### Values of band gap and effective electron mass for crystals of four elements

This table contains calculated band gap and effective electron mass for 8 crystals of four elements. Method: r2SCAN. Code: Quantum ESPRESSO 7.5. Structures: relaxed with PBEsol prior to these calculations.

| crystal | structure | band gap (eV) | electron mass (mₑ) |
|---|---|---|---|
| LiZnAgS2 | I-4m2 | 1.1 | 0.15 |
| CaZn2Cd3S6 | P3m1 | 1.9 | 0.20 |
| MgZn2Cd3S6 | P3m1 | 1.9 | 0.19 |
| LiTa2AgO6 | R32 | 2.0 | 0.61 |
| KLaTi2O6 | Pmm2 | 2.4 | 0.64 |
| YSc3B2N6 | Cm | 2.4 | 1.27 |
| YSc3Al2N6 | Cm | 2.5 | 0.67 |
| Na2TaNbO6 | R3 | 3.0 | 0.62 |

Extremes of band gap: maximum 3.0 eV (Na2TaNbO6), minimum 1.1 eV (LiZnAgS2). A larger effective electron mass mostly goes with a larger band gap in these crystals. A deviation: YSc3B2N6 has effective electron mass 1.27 mₑ and band gap 2.4 eV, while Na2TaNbO6 has effective electron mass 0.62 mₑ and band gap 3.0 eV. Although the effective electron mass of YSc3B2N6 is larger, its band gap is smaller. Averaged over the 3 crystals that contain sulfur, the band gap is 1.6 eV. The average over the others is 2.5 eV.